# Data for antimony-doped crystals: substitution energy and distance to the site's neighbours

This table holds calculated substitution energy and distance to the site's neighbours for 17 antimony-doped crystals. I ran the calculations in the unnamed plane-wave code at the PBE level.

| crystal | crystal structure | defect | substitution energy (eV) | mean distance to neighbours (Å) |
|---|---|---|---|---|
| AlGaBi2 | Cm | Sb-doped, cell of 24 atoms | -0.41 | 2.72 |
| La5Pb3 | P6_3/mcm | Sb-doped, cell of 32 atoms | -1.15 | 3.59 |
| AlGaCu2Se4 | I-4 | Sb-doped, cell of 32 atoms | 1.71 | 2.57 |
| BeCdSn2P4 | I-4 | Sb-doped, cell of 32 atoms | 1.27 | 2.58 |
| Si3Ge2 | C2/m | Sb-doped, cell of 40 atoms | 0.91 | 2.64 |
| CoNi3Si8 | Pmmm | Sb-doped, cell of 24 atoms | 1.93 | 2.48 |
| PtSn2Se2S4 | – | Sb-doped, sheet, cell of 27 atoms | 1.26 | 2.76 |
| Zn2GeSnN4 | Pc | Sb-doped, cell of 32 atoms | 2.42 | 2.04 |
| Zn6SeS5 | Cm | Sb-doped, cell of 24 atoms | 2.96 | 2.57 |
| ScN | P6_3/mmc | Sb-doped, cell of 32 atoms | 7.31 | 2.54 |
| Si7Sn | R3 | Sb-doped, cell of 32 atoms | 0.27 | 2.64 |
| Ge7Sn | Amm2 | Sb-doped, cell of 32 atoms | 0.33 | 2.68 |
| MoSiC2 | P6_3mc | Sb-doped, cell of 32 atoms | 2.89 | 2.13 |
| Li2MgBi | P4/mmm | Sb-doped, cell of 32 atoms | -0.29 | 3.06 |
| Ta2O2F3 | C2/c | Sb-doped, cell of 28 atoms | 2.29 | 2.46 |
| CdHg4TeSe4 | Imm2 | Sb-doped, cell of 30 atoms | 1.06 | 2.81 |
| Sn4As3P | Pm-3m | Sb-doped, cell of 32 atoms | 0.18 | 2.88 |

No crystal here has a distance to the site's neighbours above that of Sb-doped La5Pb3 (3.59 Å) or below that of Sb-doped Zn2GeSnN4 (2.04 Å). I find that a higher substitution energy usually goes with a smaller distance to the site's neighbours here. One deviation concerns Sb-doped PtSn2Se2S4 and Sb-doped Si7Sn: with 1.26 eV against 0.27 eV, Sb-doped PtSn2Se2S4 has the higher substitution energy, yet its distance to the site's neighbours, 2.76 Å, is larger than the 2.64 Å of Sb-doped Si7Sn. The defects are neutral, and their energies are for atoms exchanged with the pure elements.